The table lists the maximum atomic spin moments of 10 crystals of two elements, calculated with PBEsol in GPAW 26.7.0. The geometries used here come from an earlier relaxation with LDA. The column for mean atomic mass reflects only the formula of each crystal, not any calculated property.

| crystal | max. spin moment of an atom (μB) | mean atomic mass (u) |
|---|---|---|
| TiFe2 (P6_3/mmc) | 0.726 | 53 |
| CeTe (CsCl type) | 0.907 | 134 |
| MnFe (CsCl type) | 1.549 | 55 |
| CoRh (R-3m) | 1.558 | 81 |
| Co2Pd (CdI2 type) | 1.775 | 75 |
| CoRh (Fd-3m) | 1.802 | 81 |
| MnTe (NiAs type) | 1.984 | 91 |
| MnFe3 (P4/mmm) | 2.200 | 56 |
| Fe3Rh (R-3m) | 2.518 | 68 |
| FeO (rock salt) | 3.490 | 36 |

Of all entries, the largest maximum atomic spin moment belongs to FeO (3.490 μB) and the smallest maximum atomic spin moment to TiFe2 (0.726 μB). In these crystals, the maximum atomic spin moment and the mean atomic mass do not appear to be related in any clear way.